In this example, MACE and MACE-MPA-0 were used to calculate the substitution energy, change in volume per atom and distance to the site's neighbours for 17 point defects in crystals that contain silicon, and the results are collected in the table below.

```
crystal     crystal structure                      defect  substitution energy (eV)  change in volume (%)  mean distance to neighbours (Å)
TiSi                     Cmmm  Nb-doped, cell of 32 atoms                      0.39                 1.329                            2.803
ZrCuSi2                P4/nmm  Al-doped, cell of 32 atoms                      0.58                 0.403                            2.746
WSi2                   P6_222  Bi-doped, cell of 27 atoms                      4.88                 3.065                            2.745
Si                    diamond  Br-doped, cell of 54 atoms                      2.16                 0.848                            2.715
WMoSi2Ge2                P4mm  Mn-doped, cell of 24 atoms                      0.24                -1.265                            2.640
ZnGa2SiAs4              I-42m  Cd-doped, cell of 40 atoms                      0.78                 1.362                            2.633
VMo4Si2Ge              I4/mcm  Al-doped, cell of 32 atoms                     -0.52                 0.110                            2.624
VSi2                   P6_422  As-doped, cell of 27 atoms                      0.83                 0.681                            2.612
NiPdPt2Si4                 Pm  Fe-doped, cell of 32 atoms                      0.12                -0.128                            2.569
Pd2Si            antifluorite  Ag-doped, cell of 24 atoms                      1.55                 1.132                            2.556
CoSi                    P2_13  Fe-doped, cell of 32 atoms                      1.40                 0.491                            2.543
Si3SnO8                  Immm  Ag-doped, cell of 48 atoms                      9.03                 2.702                            2.075
ZnCdSiO4           I2_12_12_1  In-doped, cell of 28 atoms                      5.82                 4.434                            2.064
Zn2SiGeP4                 I-4   B-doped, cell of 32 atoms                      1.03                -2.555                            2.049
Hf2Si3C5                  R3m  Ta-doped, cell of 30 atoms                     -0.70                -1.246                            2.038
SiB3                     Imma  Se-doped, cell of 64 atoms                     -0.28                 0.198                            2.031
CaSiSnO5                 C2/c  Ge-doped, cell of 32 atoms                      3.37                 1.242                            1.776
```

One trend stands out: when the change in volume per atom is larger, the substitution energy is in most cases higher too. Looking closely, Nb-doped TiSi and Fe-doped CoSi do not fit the pattern. The change in volume per atom is 1.329 % for Nb-doped TiSi and 0.491 % for Fe-doped CoSi, while the substitution energy is 0.39 eV for Nb-doped TiSi and 1.40 eV for Fe-doped CoSi, so the substitution energy of Nb-doped TiSi is lower.

Looking down the column, Ag-doped Si3SnO8 has the highest substitution energy in the table (9.03 eV), while Ta-doped Hf2Si3C5 has the lowest (-0.70 eV). Of the crystals listed, 3 contain oxygen. Their mean substitution energy is 6.07 eV, while the others have a mean of 0.89 eV.